## Computed surface energy and mean nearest-neighbour distance across films with (110) faces

For 8 films with (110) faces, the surface energy and mean nearest-neighbour distance were calculated with MACE-MPA-0 using MACE, and the table gives the results.

\begin{tabular}{lrrrr}
\hline
crystal & crystal structure & film & surface energy (J/m²) & mean nearest-neighbour distance (Å) \\
\hline
HfTiC2(110) & P4/mmm & 11.2 Å & 1.999 & 2.199 \\
MgSe(110) & zinc blende & 8.4 Å & 0.454 & 2.535 \\
Cr(110) & bcc & 4.0 Å & 2.794 & 2.410 \\
CsI(110) & rock salt & 8.3 Å & 0.200 & 3.868 \\
NbNiSi(110) & half-Heusler & 7.9 Å & 2.053 & 2.389 \\
SnSb(110) & rock salt & 4.3 Å & 0.192 & 2.920 \\
VNiSi(110) & half-Heusler & 5.8 Å & 1.930 & 2.319 \\
CrAu4(110) & I4/m & 13.8 Å & 0.973 & 2.829 \\
\hline
\end{tabular}

At 3.868 Å, the mean nearest-neighbour distance of CsI(110) is the largest in the set, and at 2.199 Å, that of HfTiC2(110) is the smallest. As the mean nearest-neighbour distance increases, the surface energy mostly decreases. Cr(110) and HfTiC2(110) run against this tendency: Cr(110) has the larger mean nearest-neighbour distance (2.410 Å against 2.199 Å), yet its surface energy is higher, 2.794 J/m² against 1.999 J/m².